# Calculated formation energy, minimum optical phonon frequency, maximum zone-centre phonon frequency without LO shift and volume per atom of crystals that contain gold

I calculated formation energy, minimum optical phonon frequency, maximum zone-centre phonon frequency without LO shift and volume per atom for 8 crystals that contain gold with PBE, using SIESTA. The results are collected in the table below.

| crystal | structure | formation energy (eV/atom) | min. optical phonon at Γ (cm⁻¹) | max. phonon at Γ, no LO shift (cm⁻¹) | volume per atom (Å³) |
|---|---|---|---|---|---|
| GaAuO2 | P3m1 | -0.67 | -97.59 | 656.8 | 14.1 |
| InAuPd | half-Heusler | -0.08 | 102.45 | 150.0 | 21.6 |
| AuSiAs | half-Heusler | 0.30 | 130.30 | 162.9 | 20.7 |
| ScAuF4 | R-3m | -2.81 | 70.41 | 443.7 | 13.9 |
| LuAlAu | half-Heusler | -0.55 | 131.87 | 202.7 | 23.0 |
| Al2Au | antifluorite | -0.40 | 219.99 | 252.5 | 18.8 |
| NiCu2AuSn4 | P3m1 | -0.03 | 61.04 | 236.4 | 19.8 |
| InNiAu2 | Pmmm | 0.00 | 60.66 | 181.2 | 16.9 |

The formation energy and the maximum zone-centre phonon frequency without LO shift tend to move in opposite directions: a higher formation energy usually comes with a lower maximum zone-centre phonon frequency without LO shift. InNiAu2 and InAuPd are an exception. InNiAu2 has the higher formation energy (0.00 eV/atom against -0.08 eV/atom). Yet its maximum zone-centre phonon frequency without LO shift is higher, at 181.2 cm⁻¹ against 150.0 cm⁻¹.

Where the phonon table shows a negative frequency, the mode is in fact imaginary. This tells me the structure cannot remain stable in this form.